**Results for point defects in crystals that contain titanium: density of states near the Fermi level and substitution energy**

Using the unnamed code with LDA, we calculated the density of states near the Fermi level and substitution energy of 11 point defects in crystals that contain titanium. The table summarizes the values.

| crystal | crystal structure | defect | DOS within 0.4 eV of the Fermi level (states/eV per atom) | substitution energy (eV) |
|---|---|---|---|---|
| ZrHf2Ti2N5 | R3m | Sn-doped, cell of 40 atoms | 0.348 | 6.748 |
| Ti5Al2C3 | R-3m | Mg-doped, cell of 40 atoms | 0.338 | 3.812 |
| TiCoNiSi6 | I4mm | Cu-doped, cell of 36 atoms | 0.304 | 1.552 |
| Ti2Ga | P6_3/mmc | Zn-doped, cell of 36 atoms | 1.057 | 0.994 |
| TiAlCu2 | Heusler | Nb-doped, cell of 32 atoms | 0.485 | 0.953 |
| TiTaAl2 | C2/m | Zn-doped, cell of 36 atoms | 0.616 | 0.449 |
| Ti5WC6 | C2/m | B-doped, cell of 36 atoms | 0.272 | 0.443 |
| Ti | P6/mmm | V-doped, cell of 36 atoms | 1.113 | 0.350 |
| Ti2Ag | I4/mmm | Mg-doped, cell of 27 atoms | 0.838 | 0.332 |
| Ti4VCrC4 | C2/m | S-doped, cell of 30 atoms | 0.609 | 0.228 |
| Sr2TiRuO6 | P4/mmm | La-doped, cell of 40 atoms | 0.330 | −1.595 |

Knowing the density of states near the Fermi level of a crystal in this table says little about its substitution energy.